### Table of density and volume per atom for crystals that contain nitrogen

For 10 crystals that contain nitrogen, density and volume per atom were calculated with PBEsol using the unnamed plane-wave code. The results are listed below. Mean atomic mass is taken from the formula and is not an output of the calculations.

```
crystal,density (g/cm³),mean atomic mass (u),volume per atom (Å³)
CrN (Pmmn),6.6,33.00,8.36
YTaN3 (R3c),8.2,62.38,12.60
Ga3AlN4 (Cm),5.4,36.52,11.14
GaIn3N4 (I-43m),8.0,58.78,12.26
Al3Ga5N8 (Cm),5.1,33.85,11.03
GaAlN2 (P-4m2),4.7,31.18,10.92
AlN (wurtzite),3.2,20.49,10.46
LaWN3 (Amm2),9.5,72.95,12.70
GaAl3N4 (Pm),4.0,25.84,10.69
Ga3InN4 (Pm),6.4,47.50,12.33
```

The highest density in the table belongs to LaWN3 at 9.5 g/cm³, the lowest to AlN at 3.2 g/cm³. In most pairs of crystals, the one with the higher density also has the higher mean atomic mass.

CrN and Ga3AlN4 do not fit this pattern. Density is higher for CrN (6.6 g/cm³ against 5.4 g/cm³), while its mean atomic mass is lower (33.00 u against 36.52 u). Although the atoms of Ga3AlN4 are heavier than those of CrN, Ga3AlN4 is the less dense crystal. Its atoms take up more room, 11.14 Å³ against 8.36 Å³ per atom, and this outweighs the higher mass. Of the crystals, 5 contain aluminium. Their density averages 4.5 g/cm³, against 7.7 g/cm³ for the remainder.